# Crystals of space group P2 and their mean nearest-neighbour distance, formation energy and lattice parameter b

For this table we took 6 crystals of space group P2 and ran WC calculations in SIESTA to get their mean nearest-neighbour distance, formation energy and lattice parameter b. The mean atomic mass was simply worked out from each formula and was not part of the calculated results.

```
crystal    mean nearest-neighbour distance (Å)  mean atomic mass (u)  formation energy (eV/atom)  b (Å)
ZrHfTi2S8                                2.386                 51.83                       -1.46  7.112
ZrTiMoSi6                                2.559                 44.84                       -0.60  6.598
HfTiMoSi6                                2.555                 54.54                       -0.59  6.579
TiNbMoSi6                                2.539                 45.03                       -0.61  6.516
TiTaMoSi6                                2.537                 54.81                       -0.59  6.510
TiVMoSi6                                 2.505                 40.36                       -0.59  6.429
```

Of all the crystals, ZrHfTi2S8 had the largest lattice parameter b, 7.112 Å, and TiVMoSi6 had the smallest lattice parameter b, 6.429 Å. As a tendency rather than a strict rule, the crystals with the larger lattice parameters b had the lower formation energies. An exception we marked was ZrTiMoSi6. Its lattice parameter b of 6.598 Å was larger than the 6.516 Å of TiNbMoSi6, but its formation energy of -0.60 eV/atom came out higher than the -0.61 eV/atom of TiNbMoSi6. Down the group, TiVMoSi6 6.429 Å, TiNbMoSi6 6.516 Å, TiTaMoSi6 6.510 Å, the lattice parameter b went up at some steps and down at others.